### Crystals of space group P4/mmm: transverse speed of sound, Poisson's ratio and formation energy

Using UPET at the PET-OMAD-S level, we calculated the transverse speed of sound, Poisson's ratio and formation energy of 9 crystals of space group P4/mmm. The values are listed below.

```json
[
  {"crystal": "TaAu", "transverse speed of sound (km/s)": 2.05, "Poisson's ratio": 0.33, "formation energy (eV/atom)": -0.0988},
  {"crystal": "HfGeN2", "transverse speed of sound (km/s)": 3.10, "Poisson's ratio": 0.30, "formation energy (eV/atom)": -0.7237},
  {"crystal": "Li2MgBi", "transverse speed of sound (km/s)": 2.37, "Poisson's ratio": 0.15, "formation energy (eV/atom)": -0.3658},
  {"crystal": "TiTa2Ru3", "transverse speed of sound (km/s)": 2.36, "Poisson's ratio": 0.36, "formation energy (eV/atom)": -0.4592},
  {"crystal": "Sc2ZnGa", "transverse speed of sound (km/s)": 2.95, "Poisson's ratio": 0.26, "formation energy (eV/atom)": -0.5501},
  {"crystal": "GaPt6Pb", "transverse speed of sound (km/s)": 1.65, "Poisson's ratio": 0.38, "formation energy (eV/atom)": -0.2762},
  {"crystal": "Sc5GaP6", "transverse speed of sound (km/s)": 3.56, "Poisson's ratio": 0.29, "formation energy (eV/atom)": -1.2569},
  {"crystal": "SnPbTe2", "transverse speed of sound (km/s)": 1.68, "Poisson's ratio": 0.29, "formation energy (eV/atom)": -0.3302},
  {"crystal": "ZrHfCN", "transverse speed of sound (km/s)": 3.97, "Poisson's ratio": 0.22, "formation energy (eV/atom)": -1.5212}
]
```

The highest formation energy here is that of TaAu, -0.0988 eV/atom, and the lowest is found for ZrHfCN, -1.5212 eV/atom. Crystals with a higher transverse speed of sound tend to have a lower formation energy, although the trend is not perfect. Compare TaAu with GaPt6Pb: TaAu has the higher transverse speed of sound (2.05 km/s against 1.65 km/s) but the higher formation energy (-0.0988 eV/atom against -0.2762 eV/atom).